**Films that contain silver and their computed surface energy and ionisation energy**

Here is what I got for 7 films that contain silver. The table lists their surface energy and ionisation energy, all calculated with PBEsol in VASP.

<table>
<tr><th>crystal</th><th>crystal structure</th><th>film</th><th>surface energy (J/m²)</th><th>ionisation energy (eV)</th></tr>
<tr><td>Ba2AgSb(110)</td><td>Heusler</td><td>11.6 Å</td><td>0.489</td><td>2.8</td></tr>
<tr><td>AgBiTeO(100)</td><td>P4/nmm</td><td>8.1 Å</td><td>0.462</td><td>4.0</td></tr>
<tr><td>AgP2(001)</td><td>P2_1/c</td><td>7.1 Å</td><td>1.115</td><td>5.1</td></tr>
<tr><td>GaAgTeSe(11-20)</td><td>P3m1</td><td>9.6 Å</td><td>-0.133</td><td>5.3</td></tr>
<tr><td>GaAgO2(11-20)</td><td>R-3m</td><td>4.5 Å</td><td>1.107</td><td>5.3</td></tr>
<tr><td>LiAgCl2(110)</td><td>P4/mmm</td><td>5.3 Å</td><td>0.141</td><td>5.4</td></tr>
<tr><td>CuAgO(100)</td><td>P4_322</td><td>13.2 Å</td><td>0.793</td><td>5.4</td></tr>
</table>

AgP2(001) has the highest surface energy in the table at 1.115 J/m², and GaAgTeSe(11-20) has the lowest surface energy at -0.133 J/m². For these entries the ionisation energy and the surface energy look unrelated, at least without a clear trend one way or the other. I find almost equal ionisation energy values for GaAgO2(11-20) and LiAgCl2(110), 5.3 eV and 5.4 eV, but a clear gap in the surface energy, 1.107 J/m² against 0.141 J/m².